**Computed values of defect formation energy and maximum shift of a host atom for point defects in crystals that contain phosphorus**

The table lists the defect formation energy and maximum shift of a host atom of 10 point defects in crystals that contain phosphorus, all calculated with PBEsol in GPAW.

| crystal | crystal structure | defect | defect formation energy (eV) | max. shift of a host atom (Å) |
|---|---|---|---|---|
| B2PN | P3m1 | P-on-N antisite, cell of 36 atoms | 0.367 | 0.3 |
| Sr3P4 | Fdd2 | Sr vacancy (site 2 of 2), cell of 27 atoms | 1.999 | 0.1 |
| FePO3 | R3m | Fe vacancy, cell of 39 atoms | 2.367 | 1.0 |
| AlIn2P3 | P3m1 | P-on-Al antisite, cell of 24 atoms | 2.544 | 0.2 |
| Al3Tl3SbAs2P3 | P31m | Tl vacancy (next to 3 P and 1 Sb), cell of 35 atoms | 2.876 | 0.3 |
| SrSnP | P4/nmm | Sr vacancy, cell of 23 atoms | 4.383 | 0.0 |
| Al3InP4 | P-43m | In vacancy, cell of 31 atoms | 4.435 | 0.2 |
| BaLi4P2 | I4_1/amd | Ba vacancy, cell of 27 atoms | 5.000 | 0.3 |
| Al4AsP3 | Cm | Al vacancy (site 2 of 4), cell of 31 atoms | 5.188 | 0.2 |
| TaNbP2 | Cm | Kr interstitial, cell of 37 atoms | 11.626 | 1.8 |

The defect formation energy and the maximum shift of a host atom appeared unrelated across the table. Defect energies were for neutral defects, with atoms exchanged with the pure elements.